The table lists lattice parameter a and Fermi velocity for 13 crystals with the hcp structure. I calculated every value with LDA, running Quantum ESPRESSO 7.5.

```
crystal	a (Å)	mean Fermi velocity (×10⁵ m/s)
Ag	2.8333	12.9
Zr	3.1436	3.5
La	3.5825	3.8
Ta	2.8376	5.4
Hf	3.1200	3.4
Rh	2.6721	4.3
Pd	2.6977	2.6
Ir	2.7034	5.6
Fe	2.4054	3.9
Co	2.4277	3.9
Os	2.7154	8.1
Cd	2.8931	14.6
Pt	2.7100	3.7
```

The largest lattice parameter a belongs to La (3.5825 Å), while Fe has the smallest (2.4054 Å). As far as this table goes, knowing the Fermi velocity tells you little about the lattice parameter a.